Using VASP 6.6.1 with r2SCAN, we computed the mean nearest-neighbour distance and Debye temperature of 12 crystals of two elements. The results are listed in the table.

| crystal | mean nearest-neighbour distance (Å) | elastic Debye temperature (K) |
|---|---|---|
| Si7Sn (Pm) | 2.3777 | 526.5 |
| YSe (rock salt) | 2.8795 | 284.9 |
| WN (WC type) | 2.1888 | 523.2 |
| YHg (R-3m) | 3.1232 | 186.0 |
| InN (rock salt) | 2.3312 | 509.4 |
| SrIn2 (P6/mmm) | 3.1077 | 187.2 |
| VGa (P4/mmm) | 2.6321 | 442.7 |
| AlF3 (R-3c) | 1.8007 | 681.9 |
| LiH (rock salt) | 2.0037 | 1228.1 |
| AgI (rock salt) | 3.0615 | 145.1 |
| CdTe (P3_121) | 2.8701 | 179.0 |
| MnO2 (Fd-3m) | 1.9050 | 614.3 |

I found that a higher Debye temperature usually went together with a smaller mean nearest-neighbour distance. An exception to this was YHg: its Debye temperature (186.0 K) was higher than that of AgI (145.1 K), but its mean nearest-neighbour distance (3.1232 Å) was larger than that of AgI (3.0615 Å). A second departure from the tendency appeared for SrIn2 against CdTe. The higher Debye temperature belonged to SrIn2 (187.2 K, compared with 179.0 K for CdTe), but the mean nearest-neighbour distance we calculated for SrIn2 (3.1077 Å) is larger than that for CdTe (2.8701 Å). The Debye temperature ranged from 145.1 K for AgI to 1228.1 K for LiH.